We compute the density, mean nearest-neighbour distance and band gap of 9 crystals of space group Imm2 with r2SCAN, using VASP, and collect the results in the table below. The mean atomic mass does not come from the calculations but follows directly from the formula.

```
crystal     density (g/cm³)  mean nearest-neighbour distance (Å)  band gap (eV)  mean atomic mass (u)
SiC2                    3.3                               1.6876           1.48                 17.37
TaCrN2                 11.3                               2.1161           0.00                 65.24
NbVN2                   7.3                               2.1312           0.00                 42.97
AlB2As3                 4.6                               2.1422           0.82                 45.56
Ga2S3                   3.6                               2.2492           1.96                 47.13
ZrHf4C4N               11.6                               2.2875           0.00                 86.72
Ga2InP3                 4.4                               2.3877           1.70                 57.86
TaNbCo2Ru2             11.8                               2.5591           0.00                 98.98
Na2Bi2S3O               5.5                               2.6047           0.28                 72.01
```

A higher density mostly goes with a smaller band gap in this set. Ga2S3 and SiC2 illustrate a departure: the density is 3.6 g/cm³ for Ga2S3 and 3.3 g/cm³ for SiC2, but the band gap of Ga2S3 (1.96 eV) is larger than that of SiC2 (1.48 eV). We split the table into the 3 crystals that contain nitrogen and the others. Their mean density is 10.1 g/cm³ and 5.5 g/cm³, respectively.

These results say nothing about whether all the crystals can be made, and several of them are so far only hypothetical.